### Crystals of space group Pm-3m: density, lattice parameter a and Grüneisen parameter

For 7 crystals of space group Pm-3m I calculated the density, lattice parameter a and Grüneisen parameter with r2SCAN, using VASP, and collected the results below.

```
crystal   density (g/cm³)   a (Å)  Grüneisen parameter at 300 K
NiPt3Si8            7.876  5.6787                          1.86
TiGa3N4             6.713  4.2624                          2.27
Ni3PtSi8            5.982  5.4892                          1.79
Sc3InO              5.029  4.4433                          1.65
Ca3PbF8             4.591  5.5763                          1.79
Sc3GaO              4.459  4.3471                          1.63
Sc3AlO              3.513  4.3806                          1.54
```

TiGa3N4 has the largest Grüneisen parameter in the table at 2.27, and Sc3AlO the smallest at 1.54. On the whole, density goes up with Grüneisen parameter: where the Grüneisen parameter is larger, the density tends to be higher too. TiGa3N4 and NiPt3Si8 go against this. TiGa3N4 has the larger Grüneisen parameter of the two (2.27 against 1.86), yet its density is lower: 6.713 g/cm³ against 7.876 g/cm³.